This table gives calculated values of the formation energy, density and volume per atom for 6 crystals of two elements. The calculations used vdW-DF3-opt2 as implemented in Quantum ESPRESSO. The mean atomic mass requires no calculation beyond the formula, so it is not a computed result.

```
crystal,structure,formation energy (eV/atom),density (g/cm³),volume per atom (Å³),mean atomic mass (u)
Cu5Sn,R32,0.04,9.1,13.3,72.7
Au5Sn,R32,-0.05,16.6,18.4,183.9
C5Cl4,P2_1/c,-0.06,2.1,17.5,22.4
Ta3Mo2,R-3m,-0.16,14.6,16.8,146.9
GaN,zinc blende,-0.61,6.0,11.5,41.9
AlN,P4_2/mnm,-1.55,3.1,11.0,20.5
```

Among these crystals, the volume per atom is largest for Au5Sn and smallest for AlN, at 18.4 Å³ and 11.0 Å³ respectively. On the whole, the formation energy and the volume per atom rise together: where the formation energy is higher, the volume per atom is mostly larger too. The trend does not hold everywhere. Compared with C5Cl4, Cu5Sn has a higher formation energy (0.04 eV/atom against −0.06 eV/atom), but its volume per atom is smaller (13.3 Å³ against 17.5 Å³).